Computed mean nearest-neighbour distance and maximum zone-centre phonon frequency without LO shift across crystals of space group I4_1/amd

Below are the mean nearest-neighbour distance and maximum zone-centre phonon frequency without LO shift of 9 crystals of space group I4_1/amd. All values come from PET-MAD-S 1.6 calculations run in UPET.

```
crystal  mean nearest-neighbour distance (Å)  max. phonon at Γ, no LO shift (cm⁻¹)
La2BiTe                               3.2776                                 116.6
Sn                                    3.0454                                 115.6
LaGa2                                 2.7709                                 215.0
LaGe2                                 2.7680                                 201.9
BaLi4P2                               2.5185                                 570.2
BaNa4N2                               2.4276                                 488.5
BaAg4N2                               2.2766                                 544.3
TiO2                                  1.9331                                 603.3
V2N                                   1.9314                                 726.8
```

At 726.8 cm⁻¹, the maximum zone-centre phonon frequency without LO shift of V2N is the highest in the set, while Sn comes lowest with 115.6 cm⁻¹. With some exceptions, the crystals whose mean nearest-neighbour distance is larger show a lower maximum zone-centre phonon frequency without LO shift. Against this trend, La2BiTe has a larger mean nearest-neighbour distance than Sn (3.2776 Å and 3.0454 Å), but its maximum zone-centre phonon frequency without LO shift of 116.6 cm⁻¹ is higher than the 115.6 cm⁻¹ of Sn. Taking the 3 crystals that contain lanthanum separately, their mean maximum zone-centre phonon frequency without LO shift is 177.8 cm⁻¹, and that of the others 508.1 cm⁻¹.